## Crystals that contain antimony, calculated elastic constants C11

The table lists the elastic constants C11 of 10 crystals that contain antimony, calculated with PBE+D3(BJ) in CP2K. Mean atomic mass comes from the formula alone, not from the calculations.

```
crystal,C11 (GPa),mean atomic mass (u)
InSb (zinc blende),58.81,118.3
GaInSb2 (R3m),78.12,107.0
AlGaIn2Sb4 (R3m),80.31,101.7
InAlSb2 (P-4m2),85.19,96.3
InTlSbN (P3m1),94.42,113.7
Al2GaSb3 (P3m1),98.82,81.5
GaInSbP (R3m),104.19,84.3
Al3SbAs2 (I-4m2),120.95,58.8
Ga2SbP (P-4m2),122.73,73.0
Ga4SbPN2 (I-42m),140.22,57.5
```

As a rule, a higher elastic constant C11 goes with a lower mean atomic mass, though not in every case. Compare InTlSbN with AlGaIn2Sb4: elastic constant C11 94.42 GPa against 80.31 GPa, mean atomic mass 113.7 u against 101.7 u. The elastic constant C11 of InTlSbN is higher, yet its mean atomic mass is higher. Mean elastic constant C11: 83.51 GPa for the 6 crystals that contain indium, 120.68 GPa for the rest.